Results for films with (11-20) faces: ionisation energy, surface energy and minimum direct gap

Every value in the table below is a calculated one: VASP was used with PBE to obtain the ionisation energy, surface energy and minimum direct gap of 13 films with (11-20) faces.

| crystal | crystal structure | film | ionisation energy (eV) | surface energy (J/m²) | minimum direct gap (eV) |
|---|---|---|---|---|---|
| Cs2IF(11-20) | R-3m | 9.6 Å | 5.15 | 0.0 | 3.4 |
| GaInBiAs(11-20) | R3m | 4.5 Å | 4.70 | 0.3 | 1.3 |
| CdZnS2(11-20) | R3m | 8.0 Å | 6.05 | 0.3 | 2.0 |
| GeSn2Pb(11-20) | P3m1 | 4.6 Å | 4.28 | 0.4 | 0.2 |
| AlInSbAs(11-20) | P3m1 | 15.3 Å | 4.84 | 0.4 | 0.6 |
| Ca2ClF3(11-20) | R3m | 7.8 Å | 6.64 | 0.5 | 5.1 |
| Al2Ga2Sb3As(11-20) | R3m | 6.5 Å | 4.86 | 0.5 | 0.3 |
| Mg2SeS(11-20) | R3m | 6.2 Å | 5.93 | 0.5 | 2.7 |
| Si2Pb(11-20) | P3m1 | 4.2 Å | 4.89 | 0.6 | 0.7 |
| CaCd2As2(11-20) | P-3m1 | 8.9 Å | 4.26 | 0.6 | 0.4 |
| AlGa2P3(11-20) | P3m1 | 9.7 Å | 5.46 | 0.8 | 1.3 |
| Al2CuAgO4(11-20) | P-6m2 | 5.8 Å | 4.79 | 1.1 | 1.1 |
| Li2NbSbO6(11-20) | R-3 | 7.8 Å | 7.02 | 1.2 | 2.0 |

The surface energy and the ionisation energy seem to vary independently in this set of crystals, with no clear pattern linking them. The surface energy is highest for Li2NbSbO6(11-20) (1.2 J/m²) and lowest for Cs2IF(11-20) (0.0 J/m²).